The band gaps given here for 7 crystals that contain phosphorus were calculated, with mBJ as the method and VASP as the code. Before these calculations, the structures had been relaxed with r2SCAN. Keep in mind that the mean atomic mass comes from the formula alone, not from the calculations.

```
crystal            mean atomic mass (u)  band gap (eV)
Al8Sb6AsP (Amm2)                  65.77           1.36
Al3AsP2 (P-4m2)                   36.30           2.12
AlP (wurtzite)                    28.98           2.70
Zr7P4O8 (P-1)                     46.87           1.12
AlIn3SbAsP2 (Cm)                  78.76           0.90
AlP (zinc blende)                 28.98           2.42
TaNbAsP (Cm)                      94.94           0.00
```

In most cases, the crystal with the larger band gap has the lower mean atomic mass. An example that does not fit is Al8Sb6AsP, whose band gap (1.36 eV) is larger than that of Zr7P4O8 (1.12 eV), although its mean atomic mass (65.77 u) is higher than that of Zr7P4O8 (46.87 u).